The table lists the defect formation energy and maximum gap near the Fermi level of 12 point defects in crystals that contain tin. All values were calculated with PBE+D3(BJ) in VASP 6.6.1.

```
crystal     crystal structure                                             defect  defect formation energy (eV)  max. gap near the Fermi level (eV)
PtSn3S8                  C2/m  Pt-on-Sn antisite (site 1 of 2), cell of 24 atoms                           0.1                                 1.0
Pt2SnS6                 P-3m1                 S-on-Sn antisite, cell of 36 atoms                           2.7                                 0.3
SnSe2               CdI2 type                   F interstitial, cell of 28 atoms                          −1.5                                 0.3
ZnSnTeSe                  R3m                       Zn vacancy, cell of 27 atoms                           0.7                                 0.7
TiSnS4                   P3m1                 S-on-Sn antisite, cell of 24 atoms                           2.5                                 0.4
Sn2SeS3                  C2/m   S-on-Sn antisite (site 3 of 3), cell of 24 atoms                           2.8                                 0.7
HfSnSe4                 P-3m1                   F interstitial, cell of 25 atoms                          −1.7                                 0.4
TiSn3Se4S4               P3m1         Se vacancy (site 3 of 4), cell of 47 atoms                           2.0                                 0.3
SnSeS                    P3m1                   F interstitial, cell of 28 atoms                          −1.2                                 0.3
ZnSn3O4                   P-1  Zn-on-Sn antisite (site 2 of 3), cell of 32 atoms                           0.8                                 1.0
Sn3SeS5                  P3m1  Se-on-Sn antisite (site 2 of 3), cell of 36 atoms                           2.2                                 0.8
SnS2                CdI2 type                       Sn vacancy, cell of 26 atoms                           4.5                                 0.4
```

Across the table, the defect formation energy is highest for the Sn vacancy in SnS2 and lowest for the F interstitial in HfSnSe4. The two values are 4.5 eV and −1.7 eV. The table shows no clear relation between the maximum gap near the Fermi level and the defect formation energy. Crystals that contain sulfur number 8 in this table. Their mean defect formation energy is 1.9 eV, compared with −0.4 eV for the others.